Using Quantum ESPRESSO with LDA, we computed the density of states near the Fermi level and lattice parameter a of 10 crystals of space group I4mm, and the table reports the results. The mean atomic mass needs no calculation, since it follows from the chemical formula alone.

```json
[
  {"crystal": "BaAuSi2Ge", "DOS within 0.2 eV of the Fermi level (states/eV per atom)": 0.23, "a (Å)": 4.497, "mean atomic mass (u)": 92.6},
  {"crystal": "SrAuGe3", "DOS within 0.2 eV of the Fermi level (states/eV per atom)": 0.24, "a (Å)": 4.525, "mean atomic mass (u)": 100.5},
  {"crystal": "CoNiIrSi6", "DOS within 0.2 eV of the Fermi level (states/eV per atom)": 0.28, "a (Å)": 3.795, "mean atomic mass (u)": 53.2},
  {"crystal": "SrAlAg2Sb", "DOS within 0.2 eV of the Fermi level (states/eV per atom)": 0.28, "a (Å)": 4.433, "mean atomic mass (u)": 90.4},
  {"crystal": "CaVPbO4", "DOS within 0.2 eV of the Fermi level (states/eV per atom)": 0.29, "a (Å)": 3.706, "mean atomic mass (u)": 51.7},
  {"crystal": "SrCaVO4", "DOS within 0.2 eV of the Fermi level (states/eV per atom)": 0.31, "a (Å)": 3.699, "mean atomic mass (u)": 34.7},
  {"crystal": "SrPdGe3", "DOS within 0.2 eV of the Fermi level (states/eV per atom)": 0.35, "a (Å)": 4.423, "mean atomic mass (u)": 82.4},
  {"crystal": "Ni6SbTe2", "DOS within 0.2 eV of the Fermi level (states/eV per atom)": 0.68, "a (Å)": 3.739, "mean atomic mass (u)": 81.0},
  {"crystal": "Ni6SbS2", "DOS within 0.2 eV of the Fermi level (states/eV per atom)": 0.77, "a (Å)": 3.571, "mean atomic mass (u)": 59.8},
  {"crystal": "Ni6SbSe2", "DOS within 0.2 eV of the Fermi level (states/eV per atom)": 0.77, "a (Å)": 3.627, "mean atomic mass (u)": 70.2}
]
```

- A higher density of states near the Fermi level is mostly accompanied by a smaller lattice parameter a in this set, though not in every case.
- SrPdGe3 runs against this trend. Its density of states near the Fermi level is higher than that of CaVPbO4 (0.35 states/eV per atom against 0.29 states/eV per atom), yet its lattice parameter a is larger (4.423 Å against 3.706 Å).
- Averaged over the 4 crystals that contain antimony, the density of states near the Fermi level is 0.62 states/eV per atom. For the remaining crystals, the average is 0.28 states/eV per atom.

It should be kept in mind that these calculations do not establish whether every crystal listed can be made. Some exist only on paper.